Data set on crystals that contain niobium: formation energy and density of states near the Fermi level

This section reports the formation energy and density of states near the Fermi level of 8 crystals that contain niobium. The values were calculated with Quantum ESPRESSO, using PBE. No calculation is involved in the mean atomic mass, which is determined by the formula.

```json
[
  {"crystal": "NbPbO3", "structure": "cubic perovskite", "mean atomic mass (u)": 69.62, "formation energy (eV/atom)": -1.9875, "DOS within 0.2 eV of the Fermi level (states/eV per atom)": 0.41},
  {"crystal": "Ta2NbMoC4", "structure": "R3m", "mean atomic mass (u)": 74.85, "formation energy (eV/atom)": -0.4542, "DOS within 0.2 eV of the Fermi level (states/eV per atom)": 0.39},
  {"crystal": "Ta3Nb3Pb2", "structure": "R32", "mean atomic mass (u)": 154.50, "formation energy (eV/atom)": 0.1979, "DOS within 0.2 eV of the Fermi level (states/eV per atom)": 1.13},
  {"crystal": "Ti2NbMoC4", "structure": "Cmm2", "mean atomic mass (u)": 41.58, "formation energy (eV/atom)": -0.1557, "DOS within 0.2 eV of the Fermi level (states/eV per atom)": 0.81},
  {"crystal": "TaNb3Bi4", "structure": "Pmm2", "mean atomic mass (u)": 161.95, "formation energy (eV/atom)": 0.3739, "DOS within 0.2 eV of the Fermi level (states/eV per atom)": 0.30},
  {"crystal": "ZrHfNb2WN5", "structure": "Imm2", "mean atomic mass (u)": 70.94, "formation energy (eV/atom)": -1.0708, "DOS within 0.2 eV of the Fermi level (states/eV per atom)": 0.35},
  {"crystal": "NbP", "structure": "WC type", "mean atomic mass (u)": 61.94, "formation energy (eV/atom)": -1.0296, "DOS within 0.2 eV of the Fermi level (states/eV per atom)": 0.27},
  {"crystal": "HfTaNb2N4", "structure": "C2/m", "mean atomic mass (u)": 75.16, "formation energy (eV/atom)": -1.1741, "DOS within 0.2 eV of the Fermi level (states/eV per atom)": 0.31}
]
```

The densities of states near the Fermi level range from 0.27 states/eV per atom for NbP to 1.13 states/eV per atom for Ta3Nb3Pb2. No clear relation between formation energy and density of states near the Fermi level is apparent in this table.